We calculate the formation energy and density of states near the Fermi level of 12 crystals of three elements with PBEsol, using GPAW, and collect the results in the table below. The formula fixes the mean atomic mass, so this column is not a calculated result.

```
crystal	structure	formation energy (eV/atom)	DOS within 0.2 eV of the Fermi level (states/eV per atom)	mean atomic mass (u)
InCuAu	half-Heusler	0.00	0.40	125.1
TaSiGe2	P3m1	0.63	0.78	88.6
Ti2CuIr	P4/mmm	-0.47	0.91	87.9
MnCoPd2	C2/m	0.08	0.97	81.7
Fe2Co3Pd3	Fmmm	0.03	0.83	76.0
MnFeMo2	P4/mmm	0.15	1.16	75.7
Fe4SbAs	P4mm	0.02	0.93	70.0
GaCu6Ge	Pmm2	-0.09	0.28	65.5
CoPdB	Ima2	-0.07	0.95	58.7
Ni6Si2Ge	P-62m	-0.51	0.37	53.4
Zr2HF	P-4m2	-1.25	0.47	50.6
Zn2SnO3	I4/mmm	-1.01	0.13	49.6
```

- TaSiGe2 has the highest formation energy in the table (0.63 eV/atom), and Zr2HF has the lowest formation energy (-1.25 eV/atom).
- The formation energy and the mean atomic mass tend to move together: where the formation energy is higher, the mean atomic mass is usually higher too.
- A comparison of MnFeMo2 and InCuAu runs against this tendency. MnFeMo2 has the higher formation energy of the two (0.15 eV/atom against 0.00 eV/atom), while its mean atomic mass (75.7 u) is lower than that of InCuAu (125.1 u).
- Fe4SbAs and Ti2CuIr contradict the tendency too. The formation energy is 0.02 eV/atom for Fe4SbAs and -0.47 eV/atom for Ti2CuIr, so Fe4SbAs has the higher formation energy, yet the mean atomic mass of Fe4SbAs, at 70.0 u, is lower than the value of 87.9 u for Ti2CuIr.